The values below are calculated with LDA in VASP and cover the Fermi velocity and density of states near the Fermi level of 11 crystals of two elements. The structures come from a prior relaxation with PBE. The mean atomic mass follows from the formula alone and is not a result of the calculations.

```
crystal             mean Fermi velocity (×10⁵ m/s)  mean atomic mass (u)  DOS within 0.2 eV of the Fermi level (states/eV per atom)
FeO (NiAs type)                                1.8                  35.9                                                      0.866
CrSi (P6_3/mmc)                                1.9                  40.0                                                      1.012
TiH2 (fluorite)                                1.9                  16.6                                                      0.590
AlFe3 (Fm-3m)                                  2.2                  48.6                                                      0.977
NbN (zinc blende)                              3.8                  53.5                                                      0.685
CoSi2 (CdI2 type)                              4.4                  38.4                                                      0.552
CuSe (NiAs type)                               5.4                  71.3                                                      0.637
LaPd3 (Cu3Au type)                             7.3                 114.5                                                      0.250
NbW (Cmmm)                                     7.5                 138.4                                                      0.626
ZrOs (CsCl type)                               8.9                 140.7                                                      0.210
GaSn (NiAs type)                              10.9                  94.2                                                      0.486
```

The data show a broad trend in which the Fermi velocity is higher where the mean atomic mass is higher. Compared with CoSi2, AlFe3 has a higher mean atomic mass (48.6 u against 38.4 u) but a lower Fermi velocity (2.2 ×10⁵ m/s against 4.4 ×10⁵ m/s), contrary to the trend.